Band gaps in a set of crystals that contain magnesium

Using PBE in GPAW 26.7.0, the band gaps were calculated for 16 crystals that contain magnesium, and these values make up the table below. For the structures, I used geometries that had been relaxed earlier with r2SCAN. Unlike the other columns, the mean atomic mass was not calculated but taken from the formula of each crystal. This type of calculation does not reveal whether each of these crystals can be made, and some of them have only been proposed on paper.

| crystal | structure | band gap (eV) | mean atomic mass (u) |
|---|---|---|---|
| Mg3ZnSe4 | Cm | 2.074 | 57 |
| Mg2Si | antifluorite | 0.162 | 26 |
| MgZn3S4 | Pm | 2.382 | 44 |
| Mg4HgTe5 | I-4 | 1.601 | 94 |
| MgCdSeS | P3m1 | 1.692 | 62 |
| MgZnGe2O4 | Cm | 1.175 | 37 |
| Cs3Mg3Br5Cl4 | P-1 | 4.150 | 68 |
| Mg2CdGe3O6 | Cm | 1.322 | 40 |
| Mg2SO | P4/mmm | 3.229 | 24 |
| MgGeN2 | R3m | 0.291 | 31 |
| MgSb2O6 | P4_2/mnm | 1.268 | 40 |
| MgZrO3 | P4mm | 2.413 | 33 |
| CsMgCl3 | R-3m | 5.036 | 53 |
| MgCd2Hg3Se6 | P3m1 | 0.000 | 110 |
| BaCaMg4P4 | P2/m | 1.206 | 40 |
| MgCdO2 | P4/mmm | 0.407 | 42 |

The band gap does not follow the mean atomic mass in any obvious pattern across this set of crystals. Of all the crystals in the table, CsMgCl3 has the largest band gap at 5.036 eV, while MgCd2Hg3Se6 has the smallest band gap at 0.000 eV.